Below are 9 crystals with the rock-salt structure with their lattice parameter a, maximum zone-centre phonon frequency without LO shift and Young's modulus. All values were calculated with PBEsol in CP2K.

\begin{tabular}{lrrr}
\hline
crystal & a (Å) & max. phonon at Γ, no LO shift (cm⁻¹) & Young's modulus (GPa) \\
\hline
VN & 4.09 & 394 & 440.86 \\
InC & 4.79 & 347 & 164.68 \\
ScN & 4.47 & 307 & 391.31 \\
InN & 4.68 & 267 & 258.07 \\
LaSe & 6.06 & 186 & 82.75 \\
LaSb & 6.50 & 132 & 79.02 \\
CdSe & 5.66 & 98 & 81.16 \\
PbS & 5.96 & 88 & 80.10 \\
PbTe & 6.53 & 50 & 65.76 \\
\hline
\end{tabular}

The Young's modulus ranges from 65.76 GPa for PbTe up to 440.86 GPa for VN. There is a general tendency for the Young's modulus to be lower where the lattice parameter a is larger. There are exceptions, such as LaSe compared with CdSe. The lattice parameter a is larger for LaSe, at 6.06 Å rather than 5.66 Å, and yet the Young's modulus is higher, at 82.75 GPa rather than 81.16 GPa.